The table lists the calculated defect formation energy, maximum shift of a host atom and outward shift of the neighbours of 13 point defects in crystals that contain magnesium. All values were obtained with SevenNet-l3i5 in SevenNet 0.13.0.

```
crystal     crystal structure                                                                      defect  defect formation energy (eV)  max. shift of a host atom (Å)  mean outward shift of neighbours (Å)
MgZn3HgS5                 R3m                           Hg-on-Zn antisite (site 1 of 3), cell of 30 atoms                         1.425                            0.2                                 0.177
MgZnCd2O4                P3m1                                         Cd-on-Mg antisite, cell of 32 atoms                         3.123                            0.2                                 0.169
MgScB4                   Pmmm                                   B vacancy (site 2 of 2), cell of 23 atoms                         2.077                            0.2                                 0.150
MgZn2Cd3O6               P3m1                                         Cd-on-Mg antisite, cell of 48 atoms                         3.119                            0.2                                 0.171
MgCd3Se4                 R-3m                                  Cd vacancy (site 1 of 2), cell of 31 atoms                         1.905                            0.2                                 0.037
MgZnSi2N4                P2_1                                   N vacancy (site 1 of 4), cell of 31 atoms                         5.451                            0.1                                -0.096
Mg2BiO4                spinel                                         Bi-on-Mg antisite, cell of 28 atoms                         3.258                            0.2                                 0.142
Mg2ZnCdO4                P3m1                                                Zn vacancy, cell of 31 atoms                         5.364                            0.3                                 0.199
BaMg2Bi2                P-3m1      Ba vacancy, +1.5% biaxial strain in the (0001) plane, cell of 29 atoms                         2.551                            0.1                                 0.034
MgCd4O5                  Immm                           Mg-on-Cd antisite (site 2 of 2), cell of 30 atoms                        -2.896                            0.2                                -0.150
MgZn5O6                  C222                                  Zn vacancy (site 3 of 3), cell of 23 atoms                         5.468                            0.2                                 0.216
Mg3CdF8                  Cmmm                                  Mg vacancy (site 1 of 2), cell of 23 atoms                        12.014                            0.3                                 0.197
MgZn2O3                  Imm2  Zn-on-Mg antisite, +1% biaxial strain in the (100) plane, cell of 30 atoms                         2.340                            0.0                                 0.018
```

Crystals with a larger outward shift of the neighbours tend to have a larger maximum shift of a host atom. The tendency does not hold for the Ba vacancy in BaMg2Bi2 compared with the Mg-on-Cd antisite in MgCd4O5. Although the outward shift of the neighbours of the Ba vacancy in BaMg2Bi2 is larger, at 0.034 Å against -0.150 Å, its maximum shift of a host atom of 0.1 Å is smaller than the 0.2 Å of the Mg-on-Cd antisite in MgCd4O5.

Defect energies are given for neutral defects, with atoms exchanged with the pure elements.